**Films with (110) faces that contain tellurium: density of states near the Fermi level and work function**

Using CP2K with PBE, density of states near the Fermi level and work function were computed for 6 films with (110) faces that contain tellurium, and these values make up the table below. Before these calculations, all structures were relaxed with a different method, PBEsol.

```
crystal         crystal structure    film  DOS within 0.2 eV of the Fermi level (states/eV per atom)  work function (eV)
ZrWTe8(110)                  P422  18.3 Å                                                       0.33                 4.0
InPb4Te5(110)              I4/mmm   6.4 Å                                                       0.21                 4.3
ReTe2(110)                   Pa-3   6.9 Å                                                       1.04                 4.5
Cr3Te4(110)                  C2/m  11.2 Å                                                       0.33                 4.7
TaReTe2S2(110)               Imm2  10.2 Å                                                       0.46                 4.7
ReMoTe2S2(110)               Imm2  15.1 Å                                                       0.30                 4.7
```

At the top of the range stands ReTe2(110), with a density of states near the Fermi level of 1.04 states/eV per atom. At the bottom stands InPb4Te5(110), with 0.21 states/eV per atom. Within this table, density of states near the Fermi level and work function show no clear relation. Among the crystals, 3 contain rhenium. Their mean density of states near the Fermi level is 0.60 states/eV per atom, while that of the others is 0.29 states/eV per atom.